### Calculated density, volume per atom, lattice parameter b and lattice parameter c of crystals of space group Pna2_1 that contain nitrogen

This entry records calculated density, volume per atom, lattice parameter b and lattice parameter c for 8 crystals of space group Pna2_1 that contain nitrogen. All values were obtained with MACE-MPA-0 as implemented in MACE.

| crystal | density (g/cm³) | volume per atom (Å³) | b (Å) | c (Å) |
|---|---|---|---|---|
| GaInN2 | 6.4 | 13.70 | 6.8050 | 5.507 |
| ZnGeN2 | 5.8 | 11.84 | 6.5158 | 5.260 |
| InAlN2 | 5.4 | 13.00 | 6.6819 | 5.414 |
| MgSnN2 | 4.9 | 14.36 | 6.9169 | 5.558 |
| GaAlN2 | 4.6 | 11.18 | 6.3297 | 5.155 |
| MnSiN2 | 4.2 | 11.09 | 6.5928 | 5.064 |
| ScAlN2 | 3.4 | 12.38 | 6.7154 | 5.092 |
| BeSiN2 | 3.2 | 8.51 | 5.7934 | 4.697 |

Of the crystals in the table, GaInN2 has the highest density (6.4 g/cm³) and BeSiN2 the lowest (3.2 g/cm³). On the whole, the lattice parameter c is larger where the density is higher, though the tendency is not strict. ZnGeN2 and MgSnN2 run against this tendency. ZnGeN2 has the higher density of the two (5.8 g/cm³ against 4.9 g/cm³), yet its lattice parameter c is smaller (5.260 Å against 5.558 Å).